Densities of states near the Fermi level: calculated values for crystals of three elements

The table lists the densities of states near the Fermi level of 8 crystals of three elements, calculated with PBEsol in CP2K 2026.2. Structural relaxation preceded the calculations and was done with r2SCAN. Unlike the calculated properties, the mean atomic mass requires nothing beyond the formula.

| crystal | structure | mean atomic mass (u) | DOS within 0.2 eV of the Fermi level (states/eV per atom) |
|---|---|---|---|
| MoSi3C4 | P3m1 | 28.53 | 0.2 |
| Al3NiPt | P3m1 | 66.94 | 0.2 |
| HfVO4 | P4/mmm | 48.90 | 0.4 |
| VCrO3 | R3c | 30.19 | 0.7 |
| Al5CoRu4 | P4/mmm | 59.81 | 0.7 |
| TaVSi2 | R-3m | 72.02 | 0.8 |
| TaNbW | Amm2 | 152.57 | 1.0 |
| TiNb2Mo3 | P4/mmm | 86.92 | 1.1 |

Sorted by mean atomic mass, the crystals fall roughly into the same order by density of states near the Fermi level. A higher mean atomic mass usually comes with a higher density of states near the Fermi level. The tendency does not hold for Al3NiPt and VCrO3. The mean atomic mass of Al3NiPt, 66.94 u, is higher than that of VCrO3, 30.19 u, but its density of states near the Fermi level, 0.2 states/eV per atom, is lower than the 0.7 states/eV per atom of VCrO3.